# Calculated shear modulus and lattice parameter b for crystals of space group F222

The following table covers 7 crystals of space group F222 and gives their shear modulus and lattice parameter b as calculated with MACE-MPA-0 in MACE.

| crystal | shear modulus (GPa) | b (Å) |
|---|---|---|
| ScVGe4 | 73 | 8.5676 |
| HfTiSi2Ge2 | 90 | 8.5886 |
| ZrMoSi4 | 104 | 8.3344 |
| HfMoSi4 | 106 | 8.3270 |
| ZrWSi4 | 107 | 8.3334 |
| HfWSi4 | 111 | 8.3243 |
| TiWSi4 | 144 | 8.1671 |

TiWSi4 tops the table in shear modulus with 144 GPa. ScVGe4 sits at the bottom with 73 GPa. In general, where the lattice parameter b is larger, the shear modulus is lower. The trend fails for HfTiSi2Ge2 against ScVGe4: HfTiSi2Ge2 leads in lattice parameter b (8.5886 Å against 8.5676 Å), but its shear modulus is higher (90 GPa against 73 GPa). Within one group the shear modulus changes direction along the series TiWSi4 144 GPa, ZrWSi4 107 GPa, HfWSi4 111 GPa.